Calculated degree of spin polarisation near the Fermi level and net spin moment per atom for crystals of space group P4/mmm

The degree of spin polarisation near the Fermi level and net spin moment per atom of 8 crystals of space group P4/mmm were computed at the LDA level with FLEUR. The table below collects the results. The crystal structures had been relaxed with PBEsol before these calculations. Mean atomic masses were taken from the formulas and did not come from the calculations.

| crystal | degree of spin polarisation (%) | net moment per atom (μB) | mean atomic mass (u) |
|---|---|---|---|
| Ta2FeRu | 35.5 | 0.3 | 130 |
| FeCoPt2 | 34.7 | 1.3 | 126 |
| Fe4CoPt5 | 37.6 | 1.5 | 126 |
| Nb2FeRu | 36.0 | 0.3 | 86 |
| Fe4Co3Pt | 54.8 | 2.0 | 74 |
| V2FeRu | 43.1 | 0.3 | 65 |
| Fe2Co5Ni | 41.3 | 1.6 | 58 |
| Fe5Co4Ni | 68.2 | 2.1 | 57 |

Crystals with a higher mean atomic mass mostly had a lower degree of spin polarisation near the Fermi level. Fe4Co3Pt was an exception when compared with Fe2Co5Ni. Its mean atomic mass was higher, 74 u against 58 u, and yet its degree of spin polarisation near the Fermi level was higher, 54.8 % against 41.3 %.